## Crystals of space group I-4m2 and their density, band gap and formation energy

The table lists the density, band gap and formation energy of 9 crystals of space group I-4m2, calculated with vdW-DF-cx in SIESTA. The calculations do not provide the mean atomic mass. It is obtained from the formula of each crystal.

| crystal | density (g/cm³) | mean atomic mass (u) | band gap (eV) | formation energy (eV/atom) |
|---|---|---|---|---|
| Cu4SiGeO8 | 5.4 | 34.49 | 0.0 | -1.18 |
| Sc2SnTe4 | 5.6 | 102.72 | 0.2 | -0.88 |
| Al3As2P | 3.2 | 43.63 | 1.5 | -0.52 |
| Sc2H2C | 2.0 | 20.79 | 0.9 | -0.30 |
| Y2H2C | 3.0 | 38.37 | 0.4 | -0.24 |
| GeBiSbSe4 | 6.3 | 102.75 | 0.0 | -0.21 |
| La2H2C | 3.8 | 58.37 | 0.0 | -0.09 |
| Ga3In2Sb5 | 5.4 | 104.76 | 0.0 | -0.09 |
| GeBiSbTe4 | 6.6 | 130.54 | 0.0 | -0.02 |

A higher density generally goes with a higher mean atomic mass, although not in every case. Cu4SiGeO8 and Al3As2P run against this tendency. Cu4SiGeO8 has the higher density of the two (5.4 g/cm³ against 3.2 g/cm³), yet its mean atomic mass is lower (34.49 u against 43.63 u).

The atoms of Al3As2P are heavier, yet Al3As2P is the less dense of the two. They take up more room, with a volume per atom of 22.6 Å³ against 10.5 Å³ for Cu4SiGeO8. Since density is the mean atomic mass divided by the volume per atom, this accounts for the difference. For the 3 crystals that contain carbon, the mean density is 2.9 g/cm³. The remaining crystals average 5.4 g/cm³.